For 18 crystals that contain chromium, the table gives the mean nearest-neighbour distance and density. These are calculated values, obtained with r2SCAN in VASP 6.6.1. The mean atomic mass in the table is taken from the formula, not from the calculations.

| crystal | mean nearest-neighbour distance (Å) | mean atomic mass (u) | density (g/cm³) |
|---|---|---|---|
| CrW (CsCl type) | 2.6072 | 117.9 | 14.35 |
| CrRu2Si (Heusler) | 2.5492 | 70.6 | 9.19 |
| CrW2MoC4 (Cm) | 2.1407 | 70.5 | 11.76 |
| Cr3Sn (P6_3/mmc) | 2.4409 | 68.7 | 8.08 |
| Cr3NiAs4 (P-3m1) | 2.5211 | 64.3 | 6.50 |
| TaNb4CrN6 (P3m1) | 2.1894 | 57.4 | 9.12 |
| Ti5V3Cr16 (P-43m) | 2.5154 | 51.0 | 6.62 |
| ScCr2 (P6_3/mmc) | 2.6140 | 49.6 | 5.62 |
| Nb2CrN3 (P-6m2) | 2.1550 | 46.6 | 7.75 |
| Cr8BC3 (P422) | 2.1233 | 38.6 | 7.18 |
| ZnCr2O4 (spinel) | 1.9806 | 33.3 | 5.32 |
| VCrB2 (P-1) | 1.9722 | 31.1 | 6.02 |
| Ti3CrAlN5 (Cm) | 2.0415 | 29.3 | 5.29 |
| CrNiO4 (Cmcm) | 1.7131 | 29.1 | 4.26 |
| VCrO4 (Cmcm) | 1.7537 | 27.8 | 4.01 |
| LiCrO2 (R-3m) | 2.0329 | 22.7 | 4.30 |
| CrHO2 (Cmcm) | 1.5961 | 21.3 | 4.19 |
| CrB3 (R-3m) | 1.8272 | 21.1 | 4.44 |

The mean atomic mass mostly follows the density. Crystals whose density is higher generally show a higher mean atomic mass. The trend does not hold for Nb2CrN3 compared with Cr3NiAs4. Although Nb2CrN3 has the higher density, 7.75 g/cm³ against 6.50 g/cm³, its mean atomic mass of 46.6 u is lower than the 64.3 u of Cr3NiAs4. Although the atoms of Cr3NiAs4 are heavier than those of Nb2CrN3, each takes more room (16.42 Å³ against 10.00 Å³). As density is mean atomic mass divided by volume per atom, this makes Cr3NiAs4 the less dense one. There is also an exception in CrB3 relative to VCrO4. Its density of 4.44 g/cm³ is higher than the 4.01 g/cm³ of VCrO4, but its mean atomic mass of 21.1 u is lower than VCrO4's 27.8 u. Why is VCrO4 less dense than CrB3 despite its heavier atoms? Its atoms occupy more space, 11.53 Å³ compared with 7.90 Å³, and density is just mean atomic mass over volume per atom.

Whether a crystal in this list can be made is a separate question that such calculations do not answer, and some exist only on paper.